**Mean nearest-neighbour distance, Young's modulus and minimum optical phonon frequency of crystals of space group C2/m, computed values**

All mean nearest-neighbour distance, Young's modulus and minimum optical phonon frequency values for the 13 crystals of space group C2/m below were calculated in GPAW at the PBE+D3(BJ) level.

| crystal | mean nearest-neighbour distance (Å) | Young's modulus (GPa) | min. optical phonon at Γ (cm⁻¹) |
|---|---|---|---|
| CaCdI4 | 3.03 | 20.44 | 38.2 |
| InTe | 2.87 | 44.03 | 44.5 |
| CaCdBr4 | 2.82 | 22.01 | 48.9 |
| InSe | 2.68 | 46.76 | 50.5 |
| CaCdCl4 | 2.67 | 25.87 | 54.7 |
| LiBiCl4 | 2.62 | 22.76 | 64.2 |
| NbBiBr8 | 2.60 | 17.30 | 32.0 |
| InS | 2.55 | 51.93 | 54.1 |
| MgCdCl4 | 2.54 | 29.55 | 70.3 |
| ZnCdCl4 | 2.51 | 29.73 | 56.3 |
| GeSeS | 2.46 | 55.77 | 82.1 |
| PtSnS4 | 2.43 | 67.35 | 94.8 |
| AlAgCl4 | 2.39 | 23.45 | 39.9 |

Among the entries, PtSnS4 has the highest minimum optical phonon frequency at 94.8 cm⁻¹, while NbBiBr8 has the lowest, at 32.0 cm⁻¹. The Young's modulus and the minimum optical phonon frequency tend to rise together: where the Young's modulus is higher, the minimum optical phonon frequency is mostly higher too. This is not without exceptions. InTe, whose Young's modulus of 44.03 GPa is higher than that of LiBiCl4 (22.76 GPa), has a minimum optical phonon frequency of 44.5 cm⁻¹, which is lower than the 64.2 cm⁻¹ of LiBiCl4.